Table: minimum direct gaps of crystals of four elements

For 15 crystals of four elements, we calculated the minimum direct gaps with LDA, using GPAW. The results are collected in the following table. The structures used here come from an earlier relaxation with PBEsol. The column with the mean atomic mass needs no calculation, since the formula alone determines it.

```
crystal	structure	mean atomic mass (u)	minimum direct gap (eV)
TlBiTeSe	R3m	155	0.15
Al3Ga2InSb6	Pm	89	0.44
TaPb2SbO6	Amm2	81	0.95
Al2GaSb2As	Cm	74	0.25
ZrTiPb2O6	R3m	65	2.63
Ba2TiPbO6	Amm2	63	1.26
Ba2HfTiO6	Amm2	60	3.01
Hf2GeSnO8	P2/m	56	1.87
ZrNbNO3	P2_1	41	2.59
Zn2Be2SeS3	P3m1	40	2.78
Zn4SiGeO8	P3m1	35	1.90
Al3Ga2InN6	P3m1	35	1.24
Zr2SiGeO8	Cmm2	34	2.43
SrZrAl2O6	R32	33	3.53
Mg2ZrTiO6	I4mm	28	2.97
```

The largest minimum direct gap in the table belongs to SrZrAl2O6, with 3.53 eV, and the smallest to TlBiTeSe, with 0.15 eV. Crystals with a higher mean atomic mass mostly have a smaller minimum direct gap. ZrTiPb2O6 and Al3Ga2InN6 go against this tendency. With a mean atomic mass of 65 u, ZrTiPb2O6 is above Al3Ga2InN6 (35 u), while the minimum direct gap of ZrTiPb2O6, 2.63 eV, is larger than that of Al3Ga2InN6, 1.24 eV.